The band gap and volume per atom of 8 crystals of two elements are tabulated below. I obtained them from calculations with r2SCAN+D3(BJ), carried out in VASP 6.6.1.

| crystal | band gap (eV) | volume per atom (Å³) |
|---|---|---|
| In3As (ReO3 type) | 0.00 | 46.0 |
| HgTe (zinc blende) | 0.00 | 34.9 |
| SnSe (Pnma) | 0.99 | 27.2 |
| TiTe2 (CdI2 type) | 0.00 | 27.0 |
| MoTe2 (P2_1/m) | 0.00 | 25.7 |
| CF4 (P1) | 10.12 | 14.6 |
| BeS (zinc blende) | 3.67 | 14.3 |
| H4C (P1) | 7.16 | 10.1 |

I see a tendency for the volume per atom to run against the band gap: where the band gap is larger, the volume per atom is mostly smaller. One exception is SnSe: its band gap is larger than that of MoTe2 (0.99 eV against 0.00 eV), yet its volume per atom is larger (27.2 Å³ against 25.7 Å³). I find the largest volume per atom for In3As, 46.0 Å³, and the smallest volume per atom for H4C, 10.1 Å³.